# Distance to the site's neighbours and substitution energy of point defects in crystals that contain indium

The table lists the distance to the site's neighbours and substitution energy of 12 point defects in crystals that contain indium, as calculated with PBEsol in VASP.

```
crystal     crystal structure                      defect  mean distance to neighbours (Å)  substitution energy (eV)
Sc2Al3InN6               P31m   O-doped, cell of 36 atoms                            2.103                    -1.328
In2AsP                    R3m  Ge-doped, cell of 28 atoms                            2.469                     0.959
Sc3In2N5                 C2/m  Ca-doped, cell of 30 atoms                            2.369                     2.914
InRu                CsCl type  Hf-doped, cell of 32 atoms                            2.765                    -2.390
AlInO3                    R32  Pb-doped, cell of 40 atoms                            2.326                     2.757
GaIn5N6                  P31m  Sn-doped, cell of 36 atoms                            2.113                     0.284
In2HgSe4                  I-4  Au-doped, cell of 35 atoms                            2.569                     1.254
YSc2InN4                 Pmmm  Ge-doped, cell of 32 atoms                            2.154                     0.635
Al2In4Sb5P               P3m1  Se-doped, cell of 36 atoms                            2.701                    -0.450
InCuTeS                   R3m  Pt-doped, cell of 28 atoms                            2.506                     0.507
Al2GaInSb4               Amm2  Cd-doped, cell of 32 atoms                            2.790                     0.464
In3P2N                     Pm   C-doped, cell of 24 atoms                            2.196                     2.225
```

- When the distance to the site's neighbours and the substitution energy are compared across the table, no consistent relation is found.
- The mean distance to the site's neighbours is 2.187 Å for the 5 crystals that contain nitrogen and 2.589 Å for all others.
- Hf-doped InRu and Cd-doped Al2GaInSb4 are almost alike in distance to the site's neighbours (2.765 Å, 2.790 Å) but clearly apart in substitution energy (-2.390 eV, 0.464 eV).

The energies listed are for neutral defects. Atoms removed or added are exchanged with the pure elements.